Table of density, lattice parameter a and formation energy for crystals of the CsCl type

The table lists the density, lattice parameter a and formation energy of 15 crystals of the CsCl type, calculated with MACE-MPA-0 in MACE. Unlike the other columns, the mean atomic mass was derived from the formula.

| crystal | density (g/cm³) | mean atomic mass (u) | a (Å) | formation energy (eV/atom) |
|---|---|---|---|---|
| AlRu | 7.8 | 64 | 3.0094 | −0.67 |
| NbAg | 9.1 | 100 | 3.3243 | 0.54 |
| PtBi | 15.4 | 202 | 3.5182 | −0.04 |
| NiGe | 8.3 | 66 | 2.9740 | −0.05 |
| AgMo | 9.9 | 102 | 3.2457 | 0.96 |
| RuRe | 16.1 | 144 | 3.0930 | 0.55 |
| GdGa | 7.9 | 113 | 3.6214 | −0.60 |
| VPt | 13.6 | 123 | 3.1111 | −0.21 |
| TaCo | 13.9 | 120 | 3.0604 | −0.10 |
| FeNi | 8.1 | 57 | 2.8641 | 0.06 |
| MnGa | 7.5 | 62 | 3.0231 | −0.12 |
| VRu | 9.3 | 76 | 3.0048 | −0.23 |
| CoPd | 10.0 | 83 | 3.0138 | 0.18 |
| RhRu | 11.6 | 102 | 3.0829 | 0.51 |
| NiCu | 8.8 | 61 | 2.8416 | 0.09 |

Crystals with a larger lattice parameter a tend to have a higher mean atomic mass, although not without exception. Compared with TaCo, NbAg has a larger lattice parameter a (3.3243 Å against 3.0604 Å) and nevertheless a lower mean atomic mass (100 u against 120 u). A further exception is GdGa: its lattice parameter a of 3.6214 Å is larger than that of RuRe (3.0930 Å), yet its mean atomic mass of 113 u is lower than that of RuRe (144 u). With 3.6214 Å, the lattice parameter a of GdGa is the largest in the set. With 2.8416 Å, that of NiCu is the smallest. Grouping the table by whether the crystals contain nickel gives a mean lattice parameter a of 2.8932 Å for those 3 crystals and 3.1757 Å for the others.